The table lists the mean nearest-neighbour distance and transverse speed of sound of 6 crystals that contain oxygen, calculated with PBEsol in Quantum ESPRESSO 7.5. Some of the crystals considered exist only on paper, and calculations of this kind cannot show whether all of them can be made.

```
crystal,mean nearest-neighbour distance (Å),transverse speed of sound (km/s)
Na8S3O (Pm-3m),2.6261,3.00
CaHfSO2 (P4/mmm),2.2979,3.54
AlGa2Cu3O6 (C2/m),1.8757,3.40
LiGaPb2O6 (P-31m),2.0564,2.74
KBiO3 (cubic perovskite),2.2876,3.27
SrMoO3 (cubic perovskite),2.1383,3.68
```

The smallest mean nearest-neighbour distance, 1.8757 Å, belongs to AlGa2Cu3O6, and the largest, 2.6261 Å, to Na8S3O. Between the transverse speed of sound and the mean nearest-neighbour distance of these crystals there is no clear connection.